### Defect formation energy, maximum shift of a host atom and outward shift of the neighbours of palladium vacancies

Here are 7 palladium vacancies. We calculated their defect formation energy, maximum shift of a host atom and outward shift of the neighbours with MACE-MPA-0, using MACE.

```
crystal,crystal structure,defect,defect formation energy (eV),max. shift of a host atom (Å),mean outward shift of neighbours (Å)
PdS,NiAs type,"Pd vacancy, +2% biaxial strain in the (0001) plane, cell of 35 atoms",-0.133,0.123,0.0
La3Pd4,R-3,"Pd vacancy (site 1 of 3), cell of 27 atoms",1.318,0.089,0.0
PdSe2,Pa-3,"Pd vacancy, cell of 23 atoms",0.679,0.079,0.0
PdIrGe,P4/nmm,"Pd vacancy, cell of 23 atoms",0.635,0.270,-0.2
CaPdPb,P-62m,"Pd vacancy (next to 3 Ca and 6 Pb), cell of 26 atoms",1.099,0.124,0.0
Pd3Pb2S2,R-3m,"Pd vacancy, cell of 27 atoms",0.624,0.332,-0.1
Ni3Pd2Pt3Si4,Pm,"Pd vacancy (12-fold site), cell of 23 atoms",1.302,0.170,-0.1
```

Which crystal has the largest maximum shift of a host atom? That's the Pd vacancy in Pd3Pb2S2, at 0.332 Å. The smallest belongs to the Pd vacancy in PdSe2, at 0.079 Å. The outward shift of the neighbours and the maximum shift of a host atom mostly pull in opposite directions. The crystals with the larger outward shift of the neighbours tend to have the smaller maximum shift of a host atom. But look at the Pd vacancy in Pd3Pb2S2 and the Pd vacancy in PdIrGe. The Pd vacancy in Pd3Pb2S2 has the larger outward shift of the neighbours, -0.1 Å against -0.2 Å. Yet its maximum shift of a host atom is larger: 0.332 Å against 0.270 Å.

A note on the defects. They are neutral. The energies refer to exchange of atoms with the pure elements.